For 8 crystals that contain lanthanum I calculated the birefringence and electronic permittivity with PBE, using VASP 6.6.1. The results are in the table below. Mean atomic masses are not from the calculations but from the formulas.

```json
[
  {"crystal": "NaLaO2 (R-3m)", "mean atomic mass (u)": 48.5, "birefringence, extraordinary less ordinary index": -0.213, "electronic relative permittivity": 3.651},
  {"crystal": "LaNO4 (I4_1/amd)", "mean atomic mass (u)": 36.2, "birefringence, extraordinary less ordinary index": 0.202, "electronic relative permittivity": 3.810},
  {"crystal": "LaLu3Cl4O4 (I4mm)", "mean atomic mass (u)": 72.5, "birefringence, extraordinary less ordinary index": -0.182, "electronic relative permittivity": 3.866},
  {"crystal": "LaTaSi2O8 (I-4m2)", "mean atomic mass (u)": 42.0, "birefringence, extraordinary less ordinary index": 0.084, "electronic relative permittivity": 4.268},
  {"crystal": "LaYScAlO6 (R3)", "mean atomic mass (u)": 39.6, "birefringence, extraordinary less ordinary index": -0.097, "electronic relative permittivity": 4.644},
  {"crystal": "LaCuO2 (R-3m)", "mean atomic mass (u)": 58.6, "birefringence, extraordinary less ordinary index": -0.104, "electronic relative permittivity": 4.759},
  {"crystal": "La2ScAlO6 (R-3)", "mean atomic mass (u)": 44.6, "birefringence, extraordinary less ordinary index": -0.072, "electronic relative permittivity": 4.911},
  {"crystal": "KLaHfTiO6 (F-43m)", "mean atomic mass (u)": 50.0, "birefringence, extraordinary less ordinary index": 0.000, "electronic relative permittivity": 5.605}
]
```

In this set, electronic permittivity and birefringence do not seem to be related in any clear way. I would not tell LaNO4 and LaLu3Cl4O4 apart by electronic permittivity (3.810 and 3.866), but their birefringence values, 0.202 and -0.182, differ clearly.